### Films with (100) faces: band gap and ionisation energy

For 7 films with (100) faces, the band gap and ionisation energy below were calculated with LAK using VASP. The structures used here are those relaxed with PBE.

```
crystal           crystal structure   film  band gap (eV)  ionisation energy (eV)
BaS2(100)                      Cmmm  8.6 Å          1.390                   3.642
Pb6SeS5(100)                   C2/m  6.4 Å          0.327                   4.536
In3Sb2As(100)                 I-4m2  9.2 Å          0.903                   4.810
Ga2In3As5(100)                I-4m2  8.5 Å          1.256                   5.164
AlGa2As3(100)                 I-4m2  4.1 Å          2.015                   5.627
Zn3Cd2TeSe4(100)               Imm2  8.5 Å          1.988                   5.821
SiO2(100)                  P4_32_12  7.6 Å          6.397                   8.535
```

The largest band gap belongs to SiO2(100) (6.397 eV), the smallest band gap to Pb6SeS5(100) (0.327 eV). Crystals with a higher ionisation energy mostly have a larger band gap. In3Sb2As(100) is an exception: its ionisation energy is higher than that of BaS2(100) (4.810 eV against 3.642 eV), yet its band gap is smaller (0.903 eV against 1.390 eV).